The unnamed code was used with r2SCAN to calculate the density, mean nearest-neighbour distance and band gap of 11 crystals of four elements. The table gives the results. The mean atomic mass comes from the formula alone. No calculation is needed for it.

| crystal | structure | mean atomic mass (u) | density (g/cm³) | mean nearest-neighbour distance (Å) | band gap (eV) |
|---|---|---|---|---|---|
| SrAlGeH | P3m1 | 47 | 4.023 | 2.118 | 1.0 |
| TaV2MoO8 | Cm | 42 | 5.538 | 1.885 | 0.2 |
| LiLaGa3In3 | P-4m2 | 87 | 6.559 | 3.069 | 0.0 |
| Ba4NbSbS8 | C2/m | 73 | 4.344 | 2.673 | 0.0 |
| Ba2LaRuO6 | P-1 | 61 | 6.464 | 2.159 | 1.0 |
| Ba3Cu4PbTe8 | I4mm | 118 | 6.407 | 2.798 | 0.0 |
| K2NaAlAs2 | Ibam | 46 | 2.837 | 2.872 | 1.6 |
| ZrPbSeO2 | P4/mmm | 82 | 7.169 | 2.384 | 1.3 |
| BaSrTa2O6 | P4/mmm | 68 | 8.463 | 2.190 | 0.0 |
| BaSrLi2Bi2 | P-3m1 | 109 | 5.771 | 3.104 | 0.9 |
| HfTaMoC3 | P3m1 | 82 | 12.089 | 2.225 | 0.0 |

The mean nearest-neighbour distance ranges from 1.885 Å for TaV2MoO8 to 3.104 Å for BaSrLi2Bi2. In most pairs of crystals, the one with the higher mean atomic mass also has the larger mean nearest-neighbour distance. HfTaMoC3 and K2NaAlAs2 break the tendency. With 82 u, the mean atomic mass of HfTaMoC3 is higher than the 46 u of K2NaAlAs2. Its mean nearest-neighbour distance, 2.225 Å, is smaller than the 2.872 Å of K2NaAlAs2.